## Calculated defect formation energy, density of states near the Fermi level and maximum shift of a host atom of point defects in crystals that contain indium

The defect formation energy, density of states near the Fermi level and maximum shift of a host atom shown here for 14 point defects in crystals that contain indium are calculated values. The unnamed code was used, with r2SCAN as the method.

```
crystal      crystal structure                                                       defect  defect formation energy (eV)  DOS within 0.4 eV of the Fermi level (states/eV per atom)  max. shift of a host atom (Å)
Ga3InSb2As2               Pmm2         Sb vacancy (next to 2 Ga and 2 In), cell of 31 atoms                          2.09                                                      0.118                            0.6
In6PN5                    P3m1                    N vacancy (site 3 of 5), cell of 35 atoms                          1.37                                                      0.117                            0.6
Ga4In2Sb3P3               Pmm2                   Ga vacancy (next to 4 P), cell of 23 atoms                          3.74                                                      0.224                            0.6
GaInTe2                 P4/mmm  Ga-on-Te antisite (next to 4 Ga and 2 In), cell of 32 atoms                          1.07                                                      0.351                            0.5
InBP2                     P3m1                           In-on-B antisite, cell of 36 atoms                         -1.29                                                      0.073                            0.5
GaInP2                    R-3m                           Ga-on-P antisite, cell of 28 atoms                         -0.11                                                      0.275                            0.4
Nb15In                   Pm-3m                             N interstitial, cell of 33 atoms                         -2.31                                                      0.983                            0.4
In2Ni3S2                  R-3m                             N interstitial, cell of 29 atoms                          2.82                                                      0.404                            0.4
La2InNi2                P4/mbm                                 Ni vacancy, cell of 29 atoms                          0.23                                                      0.726                            0.2
In6Sb2As3P                P3m1            As-on-In antisite (site 1 of 6), cell of 36 atoms                          0.66                                                      0.431                            0.1
In3Te4                   Fd-3m            Te-on-In antisite (6-fold site), cell of 28 atoms                          2.72                                                      0.410                            0.1
In2Ir             antifluorite                            Ir interstitial, cell of 25 atoms                         -0.09                                                      0.410                            0.1
InMo6As                   Pm-3                          As-on-In antisite, cell of 32 atoms                         -0.51                                                      0.533                            0.1
Sc3InO                   Pm-3m                                 In vacancy, cell of 34 atoms                          3.70                                                      0.700                            0.0
```

The highest density of states near the Fermi level in the table is found for the N interstitial in Nb15In (0.983 states/eV per atom), the lowest for the In-on-B antisite in InBP2 (0.073 states/eV per atom). Maximum shift of a host atom and density of states near the Fermi level tend to run in opposite directions: where the maximum shift of a host atom is larger, the density of states near the Fermi level is mostly lower. The N interstitial in Nb15In and the Te-on-In antisite in In3Te4 go against this. Although the maximum shift of a host atom of the N interstitial in Nb15In (0.4 Å) is larger than that of the Te-on-In antisite in In3Te4 (0.1 Å), a higher density of states near the Fermi level is obtained for the N interstitial in Nb15In: 0.983 states/eV per atom against 0.410 states/eV per atom. For the Ga vacancy in Ga4In2Sb3P3 and the In-on-B antisite in InBP2, too, the tendency does not hold. The maximum shift of a host atom of the Ga vacancy in Ga4In2Sb3P3 is larger (0.6 Å against 0.5 Å), but a density of states near the Fermi level of 0.224 states/eV per atom is calculated for the Ga vacancy in Ga4In2Sb3P3, which is higher than the 0.073 states/eV per atom obtained for the In-on-B antisite in InBP2. Averaged over the 5 crystals that contain phosphorus, the density of states near the Fermi level is 0.224 states/eV per atom. For the remaining crystals, the average is 0.515 states/eV per atom. In the defect energies, the defects are neutral and the atoms are exchanged with the pure elements.